Calculated density of states near the Fermi level and substitution energy of phosphorus-doped crystals that contain arsenic

Below are 7 phosphorus-doped crystals that contain arsenic with their density of states near the Fermi level and substitution energy. Each value was computed in GPAW 26.7.0 at the PBEsol level.

```
crystal     crystal structure                     defect  DOS within 0.4 eV of the Fermi level (states/eV per atom)  substitution energy (eV)
ZrCuSiAs               P4/nmm  P-doped, cell of 32 atoms                                                        0.2                     −0.48
ZnSiBiAs                  R3m  P-doped, cell of 28 atoms                                                        0.1                     −0.20
BaCu6As2               P4/mmm  P-doped, cell of 36 atoms                                                        0.3                     −0.23
AlInSbAs                  R3m  P-doped, cell of 28 atoms                                                        0.1                      0.03
Pd2As                   P-62m  P-doped, cell of 27 atoms                                                        0.5                     −0.21
NaLiFe2As2               P4mm  P-doped, cell of 24 atoms                                                        0.6                     −0.71
ZrTiAs2                 P-6m2  P-doped, cell of 32 atoms                                                        0.4                     −0.34
```

In most cases, where the substitution energy is higher, the density of states near the Fermi level is lower. The trend fails for P-doped Pd2As against P-doped ZrCuSiAs. Substitution energy: −0.21 eV and −0.48 eV. Density of states near the Fermi level: 0.5 states/eV per atom and 0.2 states/eV per atom. The density of states near the Fermi level of P-doped Pd2As is higher despite the higher substitution energy. The defects carry no charge. Atoms added or removed are exchanged with the pure elements.